## Mean nearest-neighbour distance and band gap for a set of films with (100) faces that contain chlorine

This table gives calculated values of the mean nearest-neighbour distance and band gap for 10 films with (100) faces that contain chlorine. The calculations used PBEsol as implemented in Quantum ESPRESSO.

```
crystal,crystal structure,film,mean nearest-neighbour distance (Å),band gap (eV)
Na5Br2Cl3(100),C2/m,9.1 Å,2.7584,4.359
LaClO(100),P4/nmm,8.1 Å,2.5226,4.274
Sr2CN2Cl2(100),C2/m,14.3 Å,2.0564,3.499
PbCl2(100),Pnma,15.1 Å,2.7942,2.831
ZrBN2Cl(100),I-4m2,3.9 Å,1.6468,2.715
Zn2NCl(100),Pna2_1,9.1 Å,1.9571,1.846
MnZnCl2F2(100),Cmmm,6.8 Å,2.1208,1.224
CsCrCl3(100),C2/m,12.4 Å,2.5959,0.213
Ca2CuCl2O2(100),I4/mmm,3.8 Å,2.2519,0.000
Sb2PClO(100),P4/nmm,5.8 Å,2.4130,0.000
```

In this table, the band gap and the mean nearest-neighbour distance show no clear relation to each other.